The table below collects the shear modulus and minimum direct gap for 15 crystals that contain selenium, computed with r2SCAN+D3(BJ) in GPAW. Unlike the other columns, the mean atomic mass follows from the formula alone.

```
crystal               shear modulus (GPa)  minimum direct gap (eV)  mean atomic mass (u)
HSe (P4_12_12)                          5                      3.0                 39.99
Al2SeS (Cm)                            14                      2.7                 41.25
Al4Se3S (P3m1)                         19                      2.7                 47.11
SiSe2 (I-42d)                          18                      2.8                 62.01
SiSe2 (CdI2 type)                      29                      1.5                 62.01
ZnSe (P4/nmm)                          19                      2.1                 72.18
SnSeS (P-3m1)                          22                      1.3                 76.58
Na2Ag2TeSe (P4mm)                      17                      0.7                 78.05
Rb2Se (antifluorite)                    7                      2.6                 83.30
Cd2SeS (P-4m2)                         16                      1.2                 83.96
In2SeS (Cm)                            20                      1.8                 85.17
SnSe2 (R-3m)                           18                      0.8                 92.22
CdSe (P6_3/mmc)                        15                      1.0                 95.69
HfSeS (P-3m1)                          26                      1.3                 96.51
ZnHgSe2 (P6_3mc)                       19                      0.3                105.98
```

Nothing in the table has a shear modulus above that of SiSe2 (CdI2 type), 29 GPa, or below that of HSe, 5 GPa. Sorting these crystals by shear modulus tells us nothing clear about their minimum direct gap.